### Young's modulus and volume per atom for a set of crystals of two elements

What follows is a table of 6 crystals of two elements with their Young's modulus and volume per atom, each value calculated with SOGGA in VASP.

| crystal | Young's modulus (GPa) | volume per atom (Å³) |
|---|---|---|
| InP (rock salt) | 103 | 20.02 |
| MnSe (NiAs type) | 82 | 16.87 |
| InAs (rock salt) | 77 | 22.24 |
| PtPb2 (fluorite) | 48 | 24.77 |
| HgS (wurtzite) | 43 | 25.19 |
| HgSe (wurtzite) | 38 | 28.66 |

Of all the crystals in the table, InP has the highest Young's modulus, at 103 GPa, while HgSe has the lowest, at 38 GPa. The Young's modulus and the volume per atom broadly run against each other here, so that a higher Young's modulus usually comes with a smaller volume per atom. Not every pair fits, though. InP has a Young's modulus of 103 GPa and MnSe one of 82 GPa, so InP is the one with the higher Young's modulus, and still its volume per atom of 20.02 Å³ is larger than the 16.87 Å³ of MnSe.